### Calculated mean nearest-neighbour distance and surface energy of films with (10-10) faces

This entry collects mean nearest-neighbour distance and surface energy for 20 films with (10-10) faces. The values come from PET-OMat-S+D3(BJ) calculations carried out in UPET.

| crystal | crystal structure | film | mean nearest-neighbour distance (Å) | surface energy (J/m²) |
|---|---|---|---|---|
| BaLiBi(10-10) | P-62m | 7.3 Å | 3.18 | 0.66 |
| ZnTe(10-10) | P6_3mc | 3.7 Å | 2.59 | 0.40 |
| InN(10-10) | wurtzite | 9.3 Å | 2.11 | 1.49 |
| AlGa2In3N6(10-10) | P31m | 10.1 Å | 1.96 | 1.50 |
| LiMgP(10-10) | P-62m | 5.7 Å | 2.45 | 1.36 |
| CdSe(10-10) | wurtzite | 7.5 Å | 2.60 | 0.40 |
| Cd6Te5Se(10-10) | P31m | 13.9 Å | 2.74 | 0.33 |
| AlInSe3(10-10) | R32 | 3.9 Å | 2.50 | 0.24 |
| GaAs(10-10) | wurtzite | 3.5 Å | 2.42 | 0.61 |
| CdTe(10-10) | wurtzite | 4.0 Å | 2.78 | 0.31 |
| Zn2SeS(10-10) | P6_3mc | 10.3 Å | 2.32 | 0.68 |
| ZnO(10-10) | wurtzite | 11.2 Å | 1.94 | 1.17 |
| CdHgS2(10-10) | P6_3mc | 10.8 Å | 2.48 | 0.49 |
| HfSiC2(10-10) | P6_3mc | 11.7 Å | 1.92 | 1.42 |
| BaNaBi(10-10) | P-62m | 14.8 Å | 3.35 | 0.61 |
| NbGaC2(10-10) | P6_3mc | 8.9 Å | 1.96 | 1.77 |
| Mg3Se2S(10-10) | P-3m1 | 13.1 Å | 2.53 | 1.36 |
| GaSb(10-10) | wurtzite | 7.6 Å | 2.63 | 0.59 |
| ScAlN2(10-10) | R-3m | 3.5 Å | 1.95 | 2.59 |
| Ga3As2P(10-10) | P6_3mc | 6.8 Å | 2.38 | 0.75 |

Crystals with a larger mean nearest-neighbour distance generally have a lower surface energy, though not without exception. Compare BaNaBi(10-10) and AlInSe3(10-10): the mean nearest-neighbour distance is larger for BaNaBi(10-10) (3.35 Å as opposed to 2.50 Å), yet the surface energy of BaNaBi(10-10) is higher, at 0.61 J/m² against 0.24 J/m².